Listed here are 6 single layers together with their minimum direct gap, ionisation energy and electron affinity, each obtained from a revPBE+D3(BJ) calculation in VASP. All structures used here had first been relaxed with PBE+D3(BJ).

```
crystal,minimum direct gap (eV),ionisation energy (eV),electron affinity (eV)
SnO,3.230,5.326,2.2
GaSe,2.194,5.757,3.7
ZnGa2S4,1.454,5.163,3.8
GaInSeS,1.441,5.765,4.3
BiSb5Te6Se3,0.961,4.852,4.1
As2Se3,0.933,5.001,4.2
```

- Of all entries, As2Se3 has the smallest minimum direct gap at 0.933 eV, and SnO the largest at 3.230 eV.
- Where the electron affinity is larger, the minimum direct gap is mostly smaller.
- For GaInSeS (electron affinity 4.3 eV, minimum direct gap 1.441 eV) and BiSb5Te6Se3 (electron affinity 4.1 eV, minimum direct gap 0.961 eV), the tendency fails: the larger electron affinity belongs to GaInSeS, yet its minimum direct gap is larger.